The band gaps of the 6 crystals of space group C2/c in the following table are calculated values, obtained with SCAN as implemented in VASP. Each structure entered these calculations after a prior relaxation with PBEsol. Unlike the other columns, the mean atomic mass is derived from the formula rather than calculated.

```json
[
  {"crystal": "ZrTi2N3", "mean atomic mass (u)": 38.2, "band gap (eV)": 0.0},
  {"crystal": "CdSn2TeSe2", "mean atomic mass (u)": 105.9, "band gap (eV)": 0.0},
  {"crystal": "Zr2CN", "mean atomic mass (u)": 52.1, "band gap (eV)": 0.0},
  {"crystal": "ScAuO3", "mean atomic mass (u)": 58.0, "band gap (eV)": 1.4},
  {"crystal": "NaLiV2O6", "mean atomic mass (u)": 22.8, "band gap (eV)": 3.4},
  {"crystal": "YTaO4", "mean atomic mass (u)": 55.6, "band gap (eV)": 4.5}
]
```

Among the 3 crystals that contain oxygen, the band gap averages 3.1 eV, whereas the others give a mean of 0.0 eV. The mean atomic mass and the band gap show no clear relation to each other in this table.